# Crystals with the Heusler structure with their calculated lattice parameter a, maximum zone-centre phonon frequency without LO shift and minimum optical phonon frequency

This table gives calculated lattice parameter a, maximum zone-centre phonon frequency without LO shift and minimum optical phonon frequency for 16 crystals with the Heusler structure. The method is EAM, and the calculations were done in LAMMPS.

\begin{tabular}{lrrr}
\hline
crystal & a (Å) & max. phonon at Γ, no LO shift (cm⁻¹) & min. optical phonon at Γ (cm⁻¹) \\
\hline
CuAgPd2 & 6.198 & 186 & 138.6 \\
Al2CoPt & 6.032 & 261 & 129.0 \\
TiTaCu2 & 6.138 & 258 & 171.3 \\
AlCu2Pt & 5.895 & 295 & 159.1 \\
Ta2CoMo & 6.326 & 197 & 122.5 \\
CuAgAu2 & 6.329 & 153 & 91.6 \\
ZrAlCu2 & 6.247 & 232 & 156.6 \\
TaFe2W & 6.027 & 242 & 156.3 \\
TiTaMo2 & 6.415 & 243 & 151.0 \\
FeNi2Pt & 5.690 & 269 & 189.4 \\
TiCu2Ag & 6.202 & 237 & 159.9 \\
CuAgPt2 & 6.129 & 167 & 105.9 \\
Al2NiPt & 6.038 & 258 & 128.0 \\
CoAg2Pb & 6.699 & 135 & 105.5 \\
TaWMo2 & 6.385 & 241 & 160.3 \\
AgAuPd2 & 6.351 & 165 & 112.7 \\
\hline
\end{tabular}

The maximum zone-centre phonon frequency without LO shift is highest for AlCu2Pt, at 295 cm⁻¹, and lowest for CoAg2Pb, at 135 cm⁻¹. There is a broad trend in the table. A higher minimum optical phonon frequency tends to go with a higher maximum zone-centre phonon frequency without LO shift, though not in every case.

TiCu2Ag and Al2CoPt go against this. Although TiCu2Ag has the higher minimum optical phonon frequency of the two (159.9 cm⁻¹ and 129.0 cm⁻¹), its maximum zone-centre phonon frequency without LO shift of 237 cm⁻¹ is lower than the 261 cm⁻¹ of Al2CoPt. Of the crystals listed, 6 contain silver. Their mean maximum zone-centre phonon frequency without LO shift is 174 cm⁻¹, while the remaining crystals average 250 cm⁻¹.